The mean nearest-neighbour distance and maximum atomic spin moment of crystals that contain oxygen as calculated

Using CP2K 2026.2 with PBE, the mean nearest-neighbour distance and maximum atomic spin moment were calculated for 7 crystals that contain oxygen, and the table below presents them side by side.

| crystal | structure | mean nearest-neighbour distance (Å) | max. spin moment of an atom (μB) |
|---|---|---|---|
| BaSrMn2O6 | P4/mmm | 2.11 | 2.88 |
| YScMn2O6 | P-3m1 | 1.98 | 3.95 |
| Li4ReO4 | I4/m | 1.91 | 0.18 |
| Ba2TiVO6 | P4/mmm | 2.16 | 1.03 |
| Sr2RuSnO6 | I4/m | 2.14 | 1.48 |
| SrCaFe2O6 | P4/mmm | 2.06 | 3.07 |
| CdCuSn2O6 | R3 | 2.11 | 0.64 |

The mean nearest-neighbour distance ranges from 1.91 Å for Li4ReO4 up to 2.16 Å for Ba2TiVO6, so these two crystals mark the smallest and the largest mean nearest-neighbour distance in the table. For this set of crystals, the mean nearest-neighbour distance and the maximum atomic spin moment vary largely independently of one another.